### Crystals that contain fluorine compared by formation energy and band gap

The rows hold 12 crystals that contain fluorine. Their formation energy and band gap are calculated values, obtained with PBEsol in GPAW. The mean atomic mass is not a calculated result. It follows from the formula.

| crystal | formation energy (eV/atom) | band gap (eV) | mean atomic mass (u) |
|---|---|---|---|
| In2SbF (P4/nmm) | −0.77 | 0.0 | 92.6 |
| VTeF2 (P4/mmm) | −1.74 | 0.0 | 54.1 |
| SrZnAsF (P4/nmm) | −1.90 | 0.7 | 61.7 |
| Cd2HgF6 (C2/m) | −1.92 | 2.1 | 59.9 |
| K2PdF4 (I4/mmm) | −2.06 | 0.0 | 37.2 |
| ScInAg2F6 (Fm-3m) | −2.09 | 0.3 | 49.0 |
| Rb2HgMoF6 (Fm-3m) | −2.27 | 0.0 | 58.1 |
| RbKZn2F6 (Fm-3m) | −2.54 | 3.7 | 36.9 |
| TiMnF6 (R-3) | −2.97 | 1.1 | 27.1 |
| K4Mg3NiF12 (Im-3m) | −3.00 | 1.8 | 25.8 |
| SrPbF4 (P4/mmm) | −3.13 | 4.1 | 61.8 |
| RbAlF4 (P4/mbm) | −3.34 | 7.0 | 31.4 |

Crystals with a larger band gap tend to have a lower formation energy. SrZnAsF breaks the tendency. With 0.7 eV, its band gap is larger than the 0.0 eV of Rb2HgMoF6. Its formation energy of −1.90 eV/atom is higher than the −2.27 eV/atom of Rb2HgMoF6. Cd2HgF6 and ScInAg2F6 are another exception. Cd2HgF6 has the larger band gap, 2.1 eV against 0.3 eV. Yet its formation energy is higher, −1.92 eV/atom against −2.09 eV/atom. The 3 crystals that contain rubidium have a mean band gap of 3.6 eV. The others average 1.1 eV. Measured band gaps are usually larger than those from PBEsol.